**A survey of density and density of states near the Fermi level in crystals of three elements**

The following table gathers calculated values of the density and density of states near the Fermi level for 11 crystals of three elements. All of them come from LDA calculations carried out in VASP.

\begin{tabular}{lrr}
\hline
crystal & density (g/cm³) & DOS within 0.2 eV of the Fermi level (states/eV per atom) \\
\hline
Cr2AlBi (P2\_1) & 9.2 & 1.1 \\
TiAl2Ag (P3m1) & 5.5 & 0.9 \\
HfMo3N4 (P-6m2) & 10.8 & 0.5 \\
AgAuSn8 (C222) & 8.6 & 0.5 \\
Co3NiSi4 (R3) & 6.9 & 0.4 \\
Li5InTl (R3m) & 5.0 & 0.3 \\
WO2F (P4/mmm) & 6.9 & 0.3 \\
Cu3Ag3Sn2 (Pmm2) & 10.0 & 0.3 \\
HfNiGe (P6\_3mc) & 11.5 & 0.2 \\
Si2CN (R-3m) & 4.0 & 0.2 \\
HfTiC2 (R-3m) & 9.6 & 0.1 \\
\hline
\end{tabular}

Knowing the density of states near the Fermi level of a crystal here tells us little about its density, since the two do not appear to be related in any clear way.